Listed below are the band gap, ionisation energy and electron affinity of 7 films that contain selenium, as calculated using optB88-vdW and the CP2K code. Structural relaxation had been carried out beforehand using PBE.

```
crystal,crystal structure,film,band gap (eV),ionisation energy (eV),electron affinity (eV)
Cd4PbSe5(100),Imm2,6.6 Å,1.2,5.32,4.12
Ge2SnTeSe2(11-20),P3m1,6.2 Å,0.7,5.10,4.41
Cd2TeSe(11-20),P3m1,6.8 Å,1.6,5.76,4.13
ZnAg2SiSe4(100),I-4,12.0 Å,1.1,5.79,4.64
InCuSeS(010),Cc,4.1 Å,1.3,5.51,4.22
Pb6SeS5(010),C2/m,12.8 Å,1.1,4.70,3.56
Pb2SeS(11-20),R-3m,8.6 Å,1.3,4.79,3.53
```

The ionisation energy tends to be higher where the electron affinity is larger, although the trend is not strict. One departure from the trend involves Ge2SnTeSe2(11-20) and Cd2TeSe(11-20): Ge2SnTeSe2(11-20) has the larger electron affinity of the two (4.41 eV versus 4.13 eV) but the lower ionisation energy (5.10 eV versus 5.76 eV). The electron affinity is largest for ZnAg2SiSe4(100) (4.64 eV) and smallest for Pb2SeS(11-20) (3.53 eV). Those 3 crystals that contain lead show a mean electron affinity of 3.74 eV, whereas the others show 4.35 eV.